## Exercise: formation energy and volume per atom of crystals that contain lead

Each row of the table is one of 14 crystals that contain lead. The columns give formation energy and volume per atom, calculated with r2SCAN and the unnamed program.

\begin{tabular}{lrr}
\hline
crystal & formation energy (eV/atom) & volume per atom (Å³) \\
\hline
SrTa2PbO6 (P4/mmm) & -2.6704 & 13.21 \\
Th3FePt2Pb3 (P-6) & -0.5393 & 23.65 \\
Si2SnPbAs2P2 (Cm) & 0.0814 & 19.94 \\
BaHf2PbO6 (Imm2) & -3.2037 & 14.47 \\
Cu2PbO2 (I4\_1/amd) & -0.6999 & 14.99 \\
V6SnPb (Pm-3) & 0.0305 & 15.28 \\
ZnPb3 (Fm-3m) & 0.1581 & 27.84 \\
BePbS2 (I4/mcm) & -0.7062 & 19.32 \\
Ba2RuPbO6 (P4/mmm) & -1.9420 & 14.76 \\
Hg2PbSe2S (P-3m1) & -0.2776 & 24.41 \\
MgPbSeS (P4/mmm) & -0.9386 & 24.40 \\
CdPb3Se4 (Pm-3m) & -0.6319 & 27.94 \\
CdWPb2O6 (Imm2) & -1.7282 & 14.94 \\
TiTa2RuPb4O12 (I4/mmm) & -2.1677 & 12.87 \\
\hline
\end{tabular}

There is a general trend between the volume per atom and the formation energy. It is not strict, but a larger volume per atom mostly means a higher formation energy. MgPbSeS and V6SnPb run against this tendency. Although MgPbSeS has the larger volume per atom (24.40 Å³, compared with 15.28 Å³ for V6SnPb), its formation energy of −0.9386 eV/atom is lower than the 0.0305 eV/atom of V6SnPb. We find the same kind of exception for CdPb3Se4 and Si2SnPbAs2P2. Here CdPb3Se4 has the larger volume per atom, 27.94 Å³ compared with 19.94 Å³. Its formation energy should then follow the tendency. Instead, the formation energy of CdPb3Se4 is lower, at −0.6319 eV/atom compared with 0.0814 eV/atom for Si2SnPbAs2P2. Look at the column for the formation energy. Its largest entry, 0.1581 eV/atom, is that of ZnPb3. Its smallest entry, −3.2037 eV/atom, is that of BaHf2PbO6. The mean formation energy depends on the group. It is −2.0686 eV/atom for the 6 crystals that contain oxygen. It is −0.3529 eV/atom for those that do not.